Calculated mean nearest-neighbour distance and density of crystals of three elements

For 11 crystals of three elements, the mean nearest-neighbour distance and density were calculated with SevenNet-0, using SevenNet 0.13.0, and are summarised in the table. Mean atomic masses were determined from the formulae and are not outputs of the calculations.

| crystal | mean nearest-neighbour distance (Å) | mean atomic mass (u) | density (g/cm³) |
|---|---|---|---|
| Sc4CdPb (P-6m2) | 3.010 | 83.24 | 5.85 |
| CsTmS2 (R-3m) | 2.934 | 91.49 | 5.29 |
| EuAl2Ga2 (I4/mmm) | 2.713 | 69.07 | 5.61 |
| LiTaSe2 (P6_3/mmc) | 2.650 | 86.46 | 7.77 |
| Mg4TeSe3 (R3m) | 2.620 | 57.72 | 3.35 |
| Ag3Hg3P2 (Pmmm) | 2.566 | 123.42 | 7.67 |
| HfAl8Co4 (I4/mmm) | 2.516 | 48.47 | 5.83 |
| FeCo3Ni3 (R3m) | 2.446 | 58.39 | 9.20 |
| LaScO3 (cubic perovskite) | 2.207 | 46.37 | 5.68 |
| YSc3O6 (R3) | 2.121 | 31.98 | 4.07 |
| MoSiC2 (P-4m2) | 1.927 | 37.01 | 5.29 |

A general tendency is seen: as the mean nearest-neighbour distance becomes larger, the mean atomic mass mostly becomes higher too. The tendency does not hold for Sc4CdPb compared with Ag3Hg3P2. With mean nearest-neighbour distance values of 3.010 Å and 2.566 Å, their mean atomic masses are 83.24 u and 123.42 u, so the mean atomic mass of Sc4CdPb is lower.